Calculations with SIESTA 5.4.2 at the PBE level yielded the volume per atom and longitudinal speed of sound reported below for 8 crystals that contain copper.

| crystal | structure | volume per atom (Å³) | longitudinal speed of sound (km/s) |
|---|---|---|---|
| Mg3Cu2O5 | I4/mmm | 9.72 | 7.5 |
| HfCuN2 | P3m1 | 12.05 | 5.4 |
| CuIr | WC type | 13.57 | 4.7 |
| TiCu | CsCl type | 14.56 | 5.6 |
| ZrAlCu2 | Heusler | 15.22 | 5.4 |
| Li3Cu2Cl5 | C2/m | 19.97 | 3.2 |
| MgCuSn | half-Heusler | 20.35 | 4.6 |
| Li2Cu2AgCl5 | C2/m | 21.65 | 2.9 |

A lower longitudinal speed of sound is mostly found in crystals whose volume per atom is larger. This trend does not hold for every pair, however. Of TiCu and HfCuN2, TiCu has the larger volume per atom (14.56 Å³ against 12.05 Å³), yet its longitudinal speed of sound (5.6 km/s) is higher than that of HfCuN2 (5.4 km/s). The longitudinal speed of sound is highest for Mg3Cu2O5 (7.5 km/s) and lowest for Li2Cu2AgCl5 (2.9 km/s).